Calculations with LDA in SIESTA yield the effective electron mass and band gap of 18 crystals of space group R3, which the table collects. Relaxation of the crystal structures had been done with PBE before the present calculations. Mean atomic masses are given by the formula of each crystal and are not calculated results.

| crystal | electron mass (mₑ) | band gap (eV) | mean atomic mass (u) |
|---|---|---|---|
| Na2TaNbO6 | 0.69 | 2.541 | 42 |
| HfCd2GeO6 | 0.27 | 1.844 | 57 |
| MgZnSiGeO6 | 0.32 | 3.324 | 29 |
| NaLiNb2O6 | 1.41 | 3.090 | 31 |
| TaNbH2O6 | 0.68 | 2.300 | 37 |
| Ga3In3WO12 | 0.25 | 1.729 | 49 |
| HfZnCdGeO6 | 0.28 | 2.261 | 52 |
| MgZnSi2O6 | 0.36 | 4.345 | 24 |
| Sc2AlGaO6 | 0.61 | 4.354 | 28 |
| MgZnGe2O6 | 0.26 | 2.654 | 33 |
| Li2TaAsO6 | 0.75 | 2.461 | 37 |
| Zn2GeSnO6 | 0.19 | 1.545 | 42 |
| KLiTaNbO6 | 0.83 | 2.420 | 42 |
| ZnCdSn2O6 | 0.15 | 0.958 | 51 |
| TaNbAg2O6 | 0.80 | 1.867 | 59 |
| ScAl2GaO6 | 0.44 | 4.305 | 26 |
| NaLiTa2O6 | 0.86 | 3.142 | 49 |
| ScGaIn2O6 | 0.27 | 2.111 | 44 |

With 4.354 eV, Sc2AlGaO6 has the largest band gap of all, while the band gap of ZnCdSn2O6, 0.958 eV, is the smallest in the table. The mean atomic mass and the band gap mostly move in opposite directions: crystals with a higher mean atomic mass usually show a smaller band gap. NaLiTa2O6 and TaNbH2O6 go against this tendency: NaLiTa2O6 has the higher mean atomic mass of the two (49 u against 37 u), yet its band gap, 3.142 eV, is larger than that of TaNbH2O6, 2.300 eV. The tendency also fails for HfZnCdGeO6 and Zn2GeSnO6. Of the two, HfZnCdGeO6 has the higher mean atomic mass, at 52 u against 42 u, while its band gap (2.261 eV) is larger than that of Zn2GeSnO6 (1.545 eV). Averaged over the 3 crystals that contain scandium, the band gap is 3.590 eV. Over the remaining crystals it is 2.432 eV.